Results for point defects in crystals that contain arsenic: maximum shift of a host atom and density of states near the Fermi level

We calculate the maximum shift of a host atom and density of states near the Fermi level of 6 point defects in crystals that contain arsenic with PBE, using GPAW 26.7.0, and collect the values in the table below.

```
crystal,crystal structure,defect,max. shift of a host atom (Å),DOS within 0.4 eV of the Fermi level (states/eV per atom)
Ga3AlAs4,Pm-3m,"As-on-Al antisite, cell of 32 atoms",0.03,0.49
GaAs,NiAs type,"As-on-Ga antisite, cell of 36 atoms",0.04,0.46
SiAs2,Pa-3,"C interstitial, cell of 25 atoms",0.75,0.24
CaZn2BiAs,P3m1,"Zn vacancy (4-fold site), cell of 29 atoms",0.38,0.17
MgCuAs,P4/nmm,"As vacancy, cell of 23 atoms",0.13,0.16
GaInSbAs,R3m,"Sb interstitial, cell of 29 atoms",2.08,0.15
```

The As-on-Al antisite in Ga3AlAs4 marks the lower end of the maximum shift of a host atom values with 0.03 Å, and the Sb interstitial in GaInSbAs the upper end with 2.08 Å. Where the maximum shift of a host atom is larger, the density of states near the Fermi level is mostly lower. The tendency does not hold between the C interstitial in SiAs2 and the As vacancy in MgCuAs: the maximum shift of a host atom is 0.75 Å for the C interstitial in SiAs2 and 0.13 Å for the As vacancy in MgCuAs, but the density of states near the Fermi level is 0.24 states/eV per atom for the C interstitial in SiAs2 and 0.16 states/eV per atom for the As vacancy in MgCuAs, so the C interstitial in SiAs2 has the higher density of states near the Fermi level.